### Calculated maximum shift of a host atom, outward shift of the neighbours and density of states near the Fermi level for point defects in crystals that contain phosphorus

Calculations with r2SCAN in VASP gave the maximum shift of a host atom, outward shift of the neighbours and density of states near the Fermi level of the 6 point defects in crystals that contain phosphorus listed here.

```
crystal	crystal structure	defect	max. shift of a host atom (Å)	mean outward shift of neighbours (Å)	DOS within 0.4 eV of the Fermi level (states/eV per atom)
Al4Bi2SbP	P3m1	P vacancy, cell of 31 atoms	0.966	-0.2	0.1
Al2InPN2	P3m1	P-on-N antisite (next to 1 Al), cell of 24 atoms	0.515	0.5	0.0
Al3PN2	P3m1	Al vacancy (site 6 of 6), cell of 35 atoms	0.456	0.5	0.1
SrSnP	P4/nmm	P vacancy, cell of 23 atoms	0.287	-0.2	0.2
Nb2PC	P6_3/mmc	P-on-C antisite, cell of 32 atoms	0.168	0.2	0.3
ZrP	rock salt	P vacancy, cell of 31 atoms	0.133	0.1	0.5
```

A larger maximum shift of a host atom generally went together with a lower density of states near the Fermi level. The P vacancy in Al4Bi2SbP and the P-on-N antisite in Al2InPN2 did not follow this tendency. The P vacancy in Al4Bi2SbP had the larger maximum shift of a host atom of the two (0.966 Å against 0.515 Å), but its density of states near the Fermi level of 0.1 states/eV per atom was higher than the 0.0 states/eV per atom of the P-on-N antisite in Al2InPN2. Averaged over the 3 crystals that contain aluminium, the density of states near the Fermi level was 0.1 states/eV per atom. For the remaining crystals the mean was 0.3 states/eV per atom.